What follows are the calculated formation energy, density, elastic constant C11 and mean nearest-neighbour distance of 7 crystals that contain indium. The method was MACE-MPA-0, and the program was MACE.

| crystal | formation energy (eV/atom) | density (g/cm³) | C11 (GPa) | mean nearest-neighbour distance (Å) |
|---|---|---|---|---|
| InAu (CsCl type) | -0.12 | 12.217 | 70.49 | 3.0193 |
| CaIn2Si2 (P4mm) | 0.10 | 3.814 | 43.67 | 2.7994 |
| InNiAg (P3m1) | 0.01 | 9.418 | 166.12 | 2.7148 |
| Al2GaIn4As7 (R3m) | -0.30 | 4.878 | 94.60 | 2.5565 |
| InCo4Bi (P-6m2) | 0.39 | 10.645 | 185.33 | 2.4934 |
| Al3Ga4InAs8 (R3m) | -0.38 | 4.589 | 117.01 | 2.4899 |
| YAlIn2N4 (I4/mmm) | -0.51 | 6.671 | 253.10 | 2.1702 |

As a rule, the mean nearest-neighbour distance is smaller where the elastic constant C11 is higher. InAu and CaIn2Si2 break the pattern. The elastic constant C11 of InAu, 70.49 GPa, is higher than the 43.67 GPa of CaIn2Si2. Even so, its mean nearest-neighbour distance is larger: 3.0193 Å against 2.7994 Å. Of all the crystals here, YAlIn2N4 has the highest elastic constant C11, at 253.10 GPa. CaIn2Si2 has the lowest, at 43.67 GPa.

A calculation does not prove that a crystal can be made. Some of the crystals here exist only on paper.